### Results for crystals of three elements: effective electron mass and band gap

This table holds calculated effective electron mass and band gap for 11 crystals of three elements. The method was LDA, run in Elk 10.4.9. Relaxation of the structures was done first, with r2SCAN.

```
crystal      structure  electron mass (mₑ)  band gap (eV)
GaBN2             P3m1                0.39          3.410
KInBr2           P-3m1                0.37          2.510
Th2SeN2         I4/mmm                0.31          1.706
CsK2P          Heusler                0.14          0.966
TaGaPt    half-Heusler                0.18          0.921
CdPbSe2          P-4m2                0.28          0.592
ScAlN2          P4/mmm                0.20          0.580
Al3SbAs2          P3m1                0.09          0.545
NbInPt    half-Heusler                0.12          0.469
NbGaPt    half-Heusler                0.11          0.450
YGaN2            P-4m2                0.22          0.336
```

GaBN2 has the largest effective electron mass in the table, at 0.39 mₑ. Al3SbAs2 has the smallest, at 0.09 mₑ. Where the band gap is larger, the effective electron mass is mostly larger too. CsK2P and YGaN2 break the tendency. With 0.966 eV, the band gap of CsK2P is larger than the 0.336 eV of YGaN2. Its effective electron mass, 0.14 mₑ, is smaller than the 0.22 mₑ of YGaN2.